# The volume per atom, formation energy and density of crystals of space group Cm that contain selenium from calculation

Below are the volume per atom, formation energy and density of 9 crystals of space group Cm that contain selenium. They were calculated, not measured. The method was PBEsol, and the program was GPAW. Mean atomic masses come from the formulas alone. No calculation was needed for them.

```
crystal      mean atomic mass (u)  volume per atom (Å³)  formation energy (eV/atom)  density (g/cm³)
Hf3TeSe4S                   112.3                25.289                      -1.282              7.4
ZrTa2PbSe8                  107.7                27.907                      -0.607              6.4
Zn2BeHg3Se6                 101.3                24.564                      -0.405              6.8
Cu6Te5Se                     91.5                22.851                      -0.013              6.7
Ge4SnSe5                     80.4                22.818                      -0.280              5.9
Cd2Sn2SeS3                   79.7                22.413                      -0.478              5.9
Fe3Ni3Se4                    65.9                15.710                      -0.073              7.0
TiSn3Se2S6                   62.9                23.051                      -0.593              4.5
Li3V3SeS5                    34.4                14.780                      -1.137              3.9
```

Hf3TeSe4S has the highest density of the table, 7.4 g/cm³. Li3V3SeS5 has the lowest, 3.9 g/cm³. Crystals with a higher density mostly have a higher mean atomic mass as well. An exception appears with Fe3Ni3Se4 and ZrTa2PbSe8. With 7.0 g/cm³, Fe3Ni3Se4 has the higher density, while ZrTa2PbSe8 has 6.4 g/cm³. The mean atomic mass of Fe3Ni3Se4, 65.9 u, is lower than the 107.7 u of ZrTa2PbSe8. Despite heavier atoms, ZrTa2PbSe8 has the lower density. This follows from its volume per atom of 27.907 Å³. The corresponding value for Fe3Ni3Se4 is 15.710 Å³. The volume ratio exceeds the mass ratio. Taken together, the 4 crystals that contain sulfur average 5.4 g/cm³ in density. The remaining crystals average 6.6 g/cm³. The results do not establish that all of these crystals can be made. Several may exist only on paper.